Results for films that contain nitrogen: mean nearest-neighbour distance and surface energy

We calculated the mean nearest-neighbour distance and surface energy of 14 films that contain nitrogen with PET-OMat-S, using UPET 0.3.1. The values are collected below.

| crystal | crystal structure | film | mean nearest-neighbour distance (Å) | surface energy (J/m²) |
|---|---|---|---|---|
| NbWCN(11-20) | P3m1 | 8.7 Å | 2.1210 | 3.0 |
| Ta2Nb3N5(100) | C2 | 10.3 Å | 2.1642 | 2.7 |
| TiN(110) | rock salt | 10.5 Å | 2.0574 | 2.7 |
| Al2InN3(10-10) | P-3m1 | 13.1 Å | 1.9837 | 2.6 |
| BN(11-20) | wurtzite | 8.9 Å | 1.5114 | 2.3 |
| YNbN2(11-20) | P6_3/mmc | 6.3 Å | 2.1364 | 2.0 |
| YScAlN3(11-20) | P3m1 | 9.5 Å | 2.0525 | 1.7 |
| RuMoN2(11-20) | P6_3/mmc | 7.1 Å | 2.0631 | 1.6 |
| Nb2CN(11-20) | P3m1 | 6.5 Å | 2.0119 | 1.4 |
| ZrN(001) | rock salt | 20.5 Å | 2.2637 | 1.2 |
| ZrHf4N5(010) | Immm | 9.0 Å | 2.1975 | 1.1 |
| Ca2N(11-20) | R-3m | 3.6 Å | 2.2036 | 0.5 |
| In3AsPN(11-20) | P3m1 | 4.0 Å | 2.3284 | 0.3 |
| AlAuC2N4(010) | C2/m | 4.8 Å | 1.4180 | 0.2 |

The surface energy and the mean nearest-neighbour distance show no clear relation in this table. At the two ends of the mean nearest-neighbour distance range are In3AsPN(11-20), with 2.3284 Å, and AlAuC2N4(010), with 1.4180 Å.